## Work function and density of states near the Fermi level in a set of films with (001) faces

The following table covers 16 films with (001) faces. Their work function and density of states near the Fermi level are not measured values but results of r2SCAN calculations that I carried out with VASP. Before these calculations, I relaxed the crystal structures with PBE.

| crystal | crystal structure | film | work function (eV) | DOS within 0.2 eV of the Fermi level (states/eV per atom) |
|---|---|---|---|---|
| HfC(001) | rock salt | 11.6 Å | 4.18 | 0.13 |
| WSi2(001) | I4/mmm | 15.7 Å | 4.66 | 0.27 |
| Au(001) | bcc | 8.3 Å | 4.90 | 0.30 |
| HfN(001) | rock salt | 15.9 Å | 2.17 | 0.31 |
| TiTa2C3(001) | Immm | 9.4 Å | 4.09 | 0.32 |
| PdSe2(001) | Pa-3 | 9.4 Å | 4.95 | 0.39 |
| PdBi2(001) | C2/m | 22.4 Å | 4.20 | 0.42 |
| ZrTi4N5(001) | Immm | 15.3 Å | 2.92 | 0.44 |
| CoNi2Si6(001) | Immm | 5.7 Å | 5.17 | 0.46 |
| Ta2VC3(001) | Immm | 9.3 Å | 3.79 | 0.48 |
| AlNi2Sn(001) | – | 10 Å, Sn at the surface | 4.24 | 0.50 |
| PdSn4(001) | Ccce | 9.8 Å | 4.42 | 0.54 |
| Ni3Sn4(001) | C2/m | 15.3 Å | 4.39 | 0.55 |
| WSiGe(001) | Cmcm | 9.3 Å | 4.43 | 0.56 |
| Nb5CN4(001) | I4/m | 6.6 Å | 3.13 | 0.58 |
| Ta3Si5Ge(001) | – | 13 Å, Si at the surface | 4.27 | 0.59 |

No clear trend links the work functions in the table to the densities of states near the Fermi level. Taking the 3 crystals that contain tin as a group, I obtain a mean density of states near the Fermi level of 0.53 states/eV per atom, against 0.40 states/eV per atom for all other entries.